**Table of volume per atom, minimum optical phonon frequency and formation energy for crystals that contain oxygen**

For 10 crystals that contain oxygen, the table gives volume per atom, minimum optical phonon frequency and formation energy as calculated with MACE-MPA-0 in MACE.

| crystal | structure | volume per atom (Å³) | min. optical phonon at Γ (cm⁻¹) | formation energy (eV/atom) |
|---|---|---|---|---|
| LiAgO | R3m | 12.51 | 32 | -0.899 |
| Zn2CdGeO4 | Pm | 13.63 | 54 | -1.317 |
| SrPbBi4O8 | Amm2 | 17.47 | -66 | -1.527 |
| Na6SbAsO8 | P23 | 15.14 | 27 | -1.737 |
| ZrPbSeO2 | P4/mmm | 19.76 | -142 | -1.924 |
| Sr2SnPbO6 | C2/m | 14.59 | 67 | -2.123 |
| Sc3InSe2O4 | Amm2 | 15.31 | -51 | -2.493 |
| Sr2ZrOsO6 | P4/mmm | 13.76 | -55 | -2.566 |
| Ba2TaBiO6 | Fm-3m | 16.49 | -131 | -2.680 |
| ZrO2 | rutile | 13.33 | 113 | -3.482 |

At 113 cm⁻¹, the minimum optical phonon frequency of ZrO2 is the highest in the table. At -142 cm⁻¹, that of ZrPbSeO2 is the lowest. In most cases, the crystals with the larger volume per atom have the lower minimum optical phonon frequency.

Compare Na6SbAsO8 with Sr2ZrOsO6: volume per atom 15.14 Å³ against 13.76 Å³, minimum optical phonon frequency 27 cm⁻¹ against -55 cm⁻¹. The volume per atom of Na6SbAsO8 is larger, and still its minimum optical phonon frequency is higher. The volume per atom hardly differs between Zn2CdGeO4 (13.63 Å³) and Sr2ZrOsO6 (13.76 Å³), while the minimum optical phonon frequency does (54 cm⁻¹ against -55 cm⁻¹). In this table a negative frequency stands for an imaginary one, which means the structure is not stable in this form.